The table below lists the density and mean nearest-neighbour distance of 7 crystals that contain tantalum, which I calculated with PBE in Quantum ESPRESSO. The mean atomic mass in the table is not a calculated result. It follows from the formula. Measured volumes are usually a little smaller than those from PBE, so measured densities are usually a little higher than these.

| crystal | structure | density (g/cm³) | mean atomic mass (u) | mean nearest-neighbour distance (Å) |
|---|---|---|---|---|
| TaAl3 | I4/mmm | 6.82 | 65.47 | 2.73 |
| TaV4FeO12 | Cmmm | 5.62 | 35.14 | 1.90 |
| Ta4B3 | R3m | 13.46 | 108.03 | 2.25 |
| Li2TaCo3O8 | R-3m | 6.00 | 35.69 | 1.93 |
| Li2MgTa2O7 | I4/mmm | 5.97 | 42.67 | 2.03 |
| Ta4VC5 | I4/mmm | 12.77 | 83.48 | 2.17 |
| ZrTa4WC6 | P3m1 | 13.07 | 89.24 | 2.23 |

On the whole, the density is higher where the mean atomic mass is higher. An exception is Li2MgTa2O7: its mean atomic mass is higher than that of Li2TaCo3O8 (42.67 u against 35.69 u), yet its density is lower (5.97 g/cm³ against 6.00 g/cm³). The density follows from two numbers: mean atomic mass in u over volume per atom in Å³. The factor 1.6605 converts the result to g/cm³.